**Results on surface energy and mean nearest-neighbour distance for films that contain oxygen**

The table below lists the surface energy and mean nearest-neighbour distance of 7 films that contain oxygen, as calculated with CHGNet 0.3.0 in the chgnet package.

```
crystal,crystal structure,film,surface energy (J/m²),mean nearest-neighbour distance (Å)
TiNbO4(100),Cmmm,13.2 Å,0.48,1.93
Ta2O5(010),Cmmm,6.5 Å,0.50,1.94
InCuO2(11-20),R-3m,8.4 Å,0.51,1.91
ZrO2(100),P4_2/nmc,3.6 Å,0.66,2.02
IrWO4(100),P-42_1m,9.2 Å,0.89,1.96
NaLaO2(110),I4_1/amd,5.1 Å,0.97,2.29
Mg2ZnO3(10-10),P-3m1,7.8 Å,2.05,1.98
```

At the upper end of the range, Mg2ZnO3(10-10) reaches a surface energy of 2.05 J/m². At the lower end stands TiNbO4(100), with 0.48 J/m². In general, the higher the surface energy, the larger the mean nearest-neighbour distance, with some exceptions. This does not hold for InCuO2(11-20) and TiNbO4(100). The surface energy is 0.51 J/m² for InCuO2(11-20) and 0.48 J/m² for TiNbO4(100), while the mean nearest-neighbour distance is 1.91 Å and 1.93 Å, so the mean nearest-neighbour distance of InCuO2(11-20) is smaller.